For 10 crystals of three elements, density, formation energy and mean nearest-neighbour distance were computed at the PBE+D3(BJ) level with VASP 6.6.1, as listed below. The column of mean atomic mass was taken from the formulas, not computed.

| crystal | structure | density (g/cm³) | mean atomic mass (u) | formation energy (eV/atom) | mean nearest-neighbour distance (Å) |
|---|---|---|---|---|---|
| In4Pd3Sn | P4mm | 9.4 | 112.2 | -0.33 | 2.8452 |
| BiSbSe3 | Pnma | 7.0 | 113.5 | -0.33 | 2.7417 |
| HfTeSe | P-3m1 | 8.0 | 128.4 | -0.92 | 2.7326 |
| Pt3Te2Se4 | C2/m | 10.0 | 128.5 | -0.37 | 2.5732 |
| Cd8Se3S5 | P3m1 | 5.1 | 81.0 | -0.62 | 2.5621 |
| Mo3Te2S4 | Cm | 6.4 | 74.6 | -0.74 | 2.4668 |
| WMo3S8 | Cmcm | 5.8 | 60.7 | -0.99 | 2.3994 |
| Mg3PbO4 | I4mm | 4.4 | 43.0 | -2.00 | 2.0350 |
| ZnS3N | C2/m | 3.5 | 35.1 | 0.07 | 1.8632 |
| BaSrO20 | P422 | 3.0 | 24.8 | -0.46 | 1.4001 |

Where the mean atomic mass is higher, the mean nearest-neighbour distance is usually larger too. Counterexample: Pt3Te2Se4, mean atomic mass 128.5 u, mean nearest-neighbour distance 2.5732 Å, against In4Pd3Sn, mean atomic mass 112.2 u, mean nearest-neighbour distance 2.8452 Å. The mean atomic mass is higher for Pt3Te2Se4, the mean nearest-neighbour distance smaller. The mean nearest-neighbour distance ranges from 1.4001 Å for BaSrO20 to 2.8452 Å for In4Pd3Sn.